# Defect formation energy and maximum gap near the Fermi level computed for point defects in crystals that contain silicon

We calculated the defect formation energy and maximum gap near the Fermi level of 16 point defects in crystals that contain silicon with PBE, using VASP 6.6.1, and the results are collected in the following table.

```
crystal	crystal structure	defect	defect formation energy (eV)	max. gap near the Fermi level (eV)
Si2GeN4	I-42d	Si-on-Ge antisite, cell of 28 atoms	-2.26	3.1
Si4GeC5	I-4m2	Si-on-Ge antisite, cell of 50 atoms	-1.35	1.4
SiGe4	C2/m	Si-on-Ge antisite (site 4 of 4), cell of 30 atoms	-0.02	0.3
ZrSi2Ge2SnN8	Pm	Zr-on-Si antisite (site 2 of 2), cell of 28 atoms	0.16	1.7
ZnSiN2	P3m1	N vacancy (next to 1 Si), cell of 35 atoms	1.50	0.5
Si5GeN8	Pm	O interstitial, cell of 29 atoms	1.53	3.8
Si2Ge3SnN8	Pm	N vacancy (site 2 of 8), cell of 27 atoms	1.67	0.8
Si3N4	P31c	Li interstitial, cell of 29 atoms	2.05	4.4
SiGe	Cm	Si interstitial, cell of 37 atoms	3.48	0.3
Mg4SiGeO8	P3m1	O vacancy (site 4 of 4), cell of 27 atoms	4.07	2.8
Cd3SiO5	P4/nmm	O vacancy (2-fold site), cell of 35 atoms	4.34	1.0
Si5SnC6	R3	C vacancy (site 3 of 4), cell of 23 atoms	4.79	1.4
Mg2SiGeO6	R3	Ge-on-Mg antisite (site 1 of 2), cell of 40 atoms	5.28	2.6
Si2N2O	Cmc2_1	O vacancy, cell of 39 atoms	5.50	4.4
SiC	P6_3mc	C interstitial, cell of 33 atoms	6.63	0.3
SnSiO4	I4_1/amd	Si vacancy, cell of 35 atoms	14.02	1.3
```

The defect formation energy is highest for the Si vacancy in SnSiO4 (14.02 eV) and lowest for the Si-on-Ge antisite in Si2GeN4 (−2.26 eV). In the present data, the defect formation energy gives no reliable indication of the maximum gap near the Fermi level. Those 5 crystals that contain oxygen show a mean defect formation energy of 6.64 eV, whereas the others show 1.65 eV. The defects considered are in the neutral charge state. Their energies are given for atoms exchanged with the pure elements.